PBE calculations in GPAW 26.7.0 give the density of states near the Fermi level and work function of the 9 films with (11-20) faces listed here. The structures were relaxed beforehand with LDA.

| crystal | crystal structure | film | DOS within 0.2 eV of the Fermi level (states/eV per atom) | work function (eV) |
|---|---|---|---|---|
| TiS(11-20) | WC type | 6.4 Å | 0.9 | 3.6 |
| AuPd(11-20) | R-3m | 7.0 Å | 0.7 | 4.9 |
| PtBi(11-20) | NiAs type | 8.7 Å | 0.5 | 4.2 |
| Zr2TiB6(11-20) | – | 9 Å, Ti at the surface | 0.5 | 4.5 |
| ZrB2(11-20) | – | 9 Å, Zr at the surface | 0.4 | 3.9 |
| GaInTe2(11-20) | R-3m | 8.3 Å | 0.4 | 4.5 |
| TaNbC2(11-20) | P-6m2 | 3.7 Å | 0.3 | 3.9 |
| Zr2NbB6(11-20) | – | 9 Å, Nb at the surface | 0.3 | 4.8 |
| Ag2F(11-20) | CdI2 type | 7.2 Å | 0.1 | 4.3 |

The density of states near the Fermi level is highest for TiS(11-20) and lowest for Ag2F(11-20), at 0.9 states/eV per atom and 0.1 states/eV per atom. The work function does not follow the density of states near the Fermi level in any clear way here.